# Point defects in crystals that contain carbon: density of states near the Fermi level, maximum shift of a host atom, outward shift of the neighbours and defect formation energy

Below you will find 9 point defects in crystals that contain carbon, each with its density of states near the Fermi level, maximum shift of a host atom, outward shift of the neighbours and defect formation energy as calculated in VASP with PBEsol.

| crystal | crystal structure | defect | DOS within 0.4 eV of the Fermi level (states/eV per atom) | max. shift of a host atom (Å) | mean outward shift of neighbours (Å) | defect formation energy (eV) |
|---|---|---|---|---|---|---|
| ZrTiCN | P4/mmm | Ti vacancy, cell of 31 atoms | 0.2 | 0.2 | 0.17 | 4.8 |
| Hf3TiC4 | Pmmm | Hf vacancy (site 2 of 2), cell of 31 atoms | 0.2 | 0.1 | 0.06 | 9.5 |
| HfNb2CN2 | P-3m1 | Nb vacancy, cell of 23 atoms | 0.3 | 0.1 | 0.03 | 2.6 |
| Ti3NbAl2C2 | P3m1 | Nb-on-Ti antisite (site 3 of 3), cell of 32 atoms | 0.4 | 0.0 | 0.02 | 0.1 |
| TaNbC2 | R-3m | Ta-on-Nb antisite, cell of 32 atoms | 0.3 | 0.0 | −0.01 | −0.1 |
| Si3Ge2C | I-4m2 | C vacancy, cell of 29 atoms | 0.2 | 0.2 | −0.01 | 0.2 |
| TaSiC2 | P3m1 | C vacancy (site 6 of 6), cell of 35 atoms | 0.3 | 0.4 | −0.06 | 1.5 |
| Al3InC3 | P-6m2 | Al-on-In antisite, cell of 28 atoms | 0.2 | 0.2 | −0.19 | −0.7 |
| Si2GeC | R3m | C vacancy, cell of 27 atoms | 0.2 | 1.4 | −0.24 | −1.5 |

The outward shift of the neighbours ranges from −0.24 Å for the C vacancy in Si2GeC up to 0.17 Å for the Ti vacancy in ZrTiCN. On the whole, the outward shift of the neighbours goes up with the defect formation energy: where the defect formation energy is higher, the outward shift of the neighbours is mostly larger too. The tendency does not hold for the C vacancy in TaSiC2 and the Nb-on-Ti antisite in Ti3NbAl2C2. Although the C vacancy in TaSiC2 has a higher defect formation energy (1.5 eV against 0.1 eV), its outward shift of the neighbours (−0.06 Å) is smaller than that of the Nb-on-Ti antisite in Ti3NbAl2C2 (0.02 Å). The 3 crystals that contain titanium have a mean outward shift of the neighbours of 0.08 Å, the others one of −0.08 Å.

All defects here are neutral. Their energies are for atoms exchanged with the pure elements.